## Maximum shift of a host atom, defect formation energy, outward shift of the neighbours and density of states near the Fermi level across point defects in crystals that contain selenium

We calculate the maximum shift of a host atom, defect formation energy, outward shift of the neighbours and density of states near the Fermi level of 8 point defects in crystals that contain selenium with PBEsol, using Quantum ESPRESSO 7.5, and collect the results in the table below.

| crystal | crystal structure | defect | max. shift of a host atom (Å) | defect formation energy (eV) | mean outward shift of neighbours (Å) | DOS within 0.4 eV of the Fermi level (states/eV per atom) |
|---|---|---|---|---|---|---|
| CuSe2 | Pnnm | Cu vacancy, cell of 23 atoms | 0.084 | 0.4 | 0.0 | 0.487 |
| Nb5Se4 | I4/m | Nb vacancy (12-fold site), cell of 26 atoms | 0.082 | 0.5 | 0.0 | 0.556 |
| TaInSe2 | P-6m2 | In vacancy, cell of 35 atoms | 0.072 | 0.7 | 0.0 | 0.437 |
| NiSe | NiAs type | Se vacancy, cell of 31 atoms | 0.161 | 0.9 | 0.1 | 0.723 |
| Cd2SeS | R-3m | Se vacancy, cell of 27 atoms | 0.156 | 1.5 | 0.2 | 0.117 |
| Rh3Pb2Se2 | R-3m | Se vacancy, cell of 27 atoms | 0.162 | 2.5 | −0.1 | 0.541 |
| Zr2SeC | R-3m | C vacancy, cell of 27 atoms | 0.061 | 3.2 | 0.1 | 0.462 |
| Zr2CuSe4 | spinel | Zr vacancy, cell of 27 atoms | 0.149 | 3.6 | 0.0 | 0.212 |

Knowing the density of states near the Fermi level of a crystal here says little about its maximum shift of a host atom. Of all crystals listed, the Se vacancy in Rh3Pb2Se2 shows the largest maximum shift of a host atom, at 0.162 Å, while the C vacancy in Zr2SeC shows the smallest, at 0.061 Å.